Crystals of space group R3m compared by shear modulus, elastic constant C12 and maximum zone-centre phonon frequency without LO shift

Below are 10 crystals of space group R3m. Their shear modulus, elastic constant C12 and maximum zone-centre phonon frequency without LO shift were calculated using MACE-MPA-0 as implemented in MACE.

| crystal | shear modulus (GPa) | C12 (GPa) | max. phonon at Γ, no LO shift (cm⁻¹) |
|---|---|---|---|
| Ni2CuRu | 90.0 | 161.15 | 253 |
| TiWSiC | 76.5 | 147.54 | 564 |
| ZrTaSiN | 41.4 | 129.27 | 343 |
| GaCuO2 | 25.0 | 128.90 | 529 |
| MgZn2Cu2O5 | 29.8 | 106.71 | 530 |
| MoSiC2 | 83.5 | 76.96 | 660 |
| InBSbN | 22.1 | 44.07 | 650 |
| ZnCuTeS | 14.9 | 40.83 | 266 |
| Li4Au2SiSn | 31.2 | 39.01 | 367 |
| ScInS2 | 21.4 | 22.79 | 315 |

The shear modulus ranges from 14.9 GPa for ZnCuTeS to 90.0 GPa for Ni2CuRu. On the whole, the shear modulus is higher where the elastic constant C12 is higher. Not every pair fits. ZrTaSiN has an elastic constant C12 of 129.27 GPa and MoSiC2 one of 76.96 GPa, yet the shear modulus of ZrTaSiN (41.4 GPa) is lower than that of MoSiC2 (83.5 GPa). GaCuO2 and Li4Au2SiSn go against the tendency too. Although the elastic constant C12 of GaCuO2 (128.90 GPa) is higher than that of Li4Au2SiSn (39.01 GPa), the shear modulus of GaCuO2 (25.0 GPa) is lower than that of Li4Au2SiSn (31.2 GPa). Some of these crystals exist only on paper, and calculations of this sort do not show which of them can be made.